# Calculated band gaps for a set of crystals with the wurtzite structure

For 18 crystals with the wurtzite structure, band gaps were calculated with HSE06 in VASP and are tabulated below. Structures were relaxed beforehand with PBEsol. The column of mean atomic mass follows directly from each formula.

| crystal | band gap (eV) | mean atomic mass (u) |
|---|---|---|
| BiSb | 0.000 | 165 |
| HgO | 0.000 | 108 |
| NiSe | 0.000 | 69 |
| NbN | 0.000 | 53 |
| CdO | 1.122 | 64 |
| ZnTe | 2.295 | 96 |
| CdS | 2.297 | 72 |
| CuCl | 2.474 | 49 |
| ZnO | 2.510 | 41 |
| ZnSe | 2.550 | 72 |
| AlP | 2.674 | 29 |
| BeTe | 2.884 | 68 |
| GaN | 3.235 | 42 |
| ZnS | 3.540 | 49 |
| MgS | 4.548 | 28 |
| MgO | 5.094 | 20 |
| LiI | 5.494 | 67 |
| AlN | 5.554 | 20 |

Where the mean atomic mass is higher, the band gap is usually smaller. The trend does not hold for LiI and ZnO: with a higher mean atomic mass (67 u against 41 u), LiI has a larger band gap (5.494 eV against 2.510 eV).

For BeTe and LiI, the mean atomic masses are close (68 u, 67 u), the band gaps distinctly apart (2.884 eV, 5.494 eV). With only one element changing down its group, the band gap goes up and down: ZnO 2.510 eV, ZnS 3.540 eV, ZnSe 2.550 eV, ZnTe 2.295 eV.